**Computed values of density of states near the Fermi level and net spin moment per atom for single layers**

Listed below are 8 single layers with their density of states near the Fermi level and net spin moment per atom, as computed with WC in FLEUR MaX-R8.1. Structural relaxation preceded these calculations and was performed with PBEsol.

| crystal | DOS within 0.2 eV of the Fermi level (states/eV per atom) | net moment per atom (μB) |
|---|---|---|
| FeBr2 | 0.82 | 1.33 |
| Cr3S4 | 0.58 | 1.32 |
| FeCuCl4 | 0.53 | 0.83 |
| TaCrS4 | 0.50 | 0.45 |
| Cr3Se4 | 0.47 | 1.43 |
| TaCrSe4 | 0.38 | 0.41 |
| VSnSe2S2 | 0.37 | 0.09 |
| TaCrTe4 | 0.35 | 0.44 |

The net spin moment per atom is largest for Cr3Se4, at 1.43 μB, and smallest for VSnSe2S2, at 0.09 μB. The density of states near the Fermi level and the net spin moment per atom tend to increase together across the table. Contrary to this tendency, the net spin moment per atom of Cr3S4 (1.32 μB) is smaller than that of Cr3Se4 (1.43 μB), even though the density of states near the Fermi level of Cr3S4 (0.58 states/eV per atom) is higher than that of Cr3Se4 (0.47 states/eV per atom). Among the crystals, the 3 that contain tantalum average 0.43 μB in net spin moment per atom, against 1.00 μB for the remainder.